The table lists volume per atom, band gap and density for 8 crystals that contain magnesium. All values were calculated with PBE in SIESTA.

| crystal | volume per atom (Å³) | band gap (eV) | density (g/cm³) |
|---|---|---|---|
| MgAuSn (P6_3mc) | 23.223 | 0.000 | 8.10 |
| MgZn7 (P-6m2) | 15.033 | 0.000 | 6.65 |
| Mg2Pt (antifluorite) | 20.813 | 0.000 | 6.48 |
| MgCdTe2 (P3m1) | 35.144 | 1.379 | 4.63 |
| CsMgI3 (P6_3/mmc) | 42.983 | 3.112 | 4.16 |
| CaMgGe (half-Heusler) | 26.326 | 0.948 | 2.88 |
| MgAl2 (cubic Laves) | 18.956 | 0.000 | 2.29 |
| Mg3P2 (Pn-3m) | 22.446 | 1.063 | 2.00 |

Crystals with a larger band gap mostly have a larger volume per atom as well. The trend does not hold for Mg3P2 and MgAuSn. Although the band gap of Mg3P2 is larger (1.063 eV versus 0.000 eV), its volume per atom is smaller (22.446 Å³ versus 23.223 Å³).

PBE usually gives band gaps smaller than those measured.